Tabulated maximum gap near the Fermi level, maximum shift of a host atom, defect formation energy and outward shift of the neighbours of point defects in crystals that contain selenium

The following table contains calculated values of the maximum gap near the Fermi level, maximum shift of a host atom, defect formation energy and outward shift of the neighbours for 6 point defects in crystals that contain selenium. The calculations were performed in GPAW with PBE+D3(BJ).

| crystal | crystal structure | defect | max. gap near the Fermi level (eV) | max. shift of a host atom (Å) | defect formation energy (eV) | mean outward shift of neighbours (Å) |
|---|---|---|---|---|---|---|
| GaSe | R3m | Ga vacancy (site 1 of 2), cell of 27 atoms | 1.05 | 1.222 | 2.43 | -0.360 |
| SiSe2 | Ibam | Se vacancy, cell of 35 atoms | 1.45 | 0.351 | 1.51 | -0.053 |
| WSeS | P-3m1 | Se-on-S antisite, cell of 24 atoms | 0.72 | 0.026 | 0.57 | 0.025 |
| W2SeS3 | P3m1 | Se-on-W antisite (next to 3 S and 3 Se), cell of 24 atoms | 0.46 | 0.159 | 5.75 | 0.071 |
| MoSeS | P-6m2 | Se-on-Mo antisite (next to 6 S), cell of 24 atoms | 0.36 | 0.126 | 5.77 | 0.084 |
| Mo2TeSeS2 | P3m1 | Te-on-Mo antisite (next to 6 S), cell of 24 atoms | 0.31 | 0.138 | 5.08 | 0.128 |

A tendency is apparent: where the maximum gap near the Fermi level is larger, the defect formation energy is usually lower. This does not hold for the Ga vacancy in GaSe and the Se-on-S antisite in WSeS. The maximum gap near the Fermi level is 1.05 eV for the Ga vacancy in GaSe and 0.72 eV for the Se-on-S antisite in WSeS, whereas the defect formation energy is 2.43 eV for the Ga vacancy in GaSe and 0.57 eV for the Se-on-S antisite in WSeS, so that the defect formation energy of the Ga vacancy in GaSe is higher. At 5.77 eV, the defect formation energy of the Se-on-Mo antisite in MoSeS is the highest in this set. That of the Se-on-S antisite in WSeS, at 0.57 eV, is the lowest. The defects are treated as neutral, and the energies are referenced to the pure elements as the source and sink of atoms.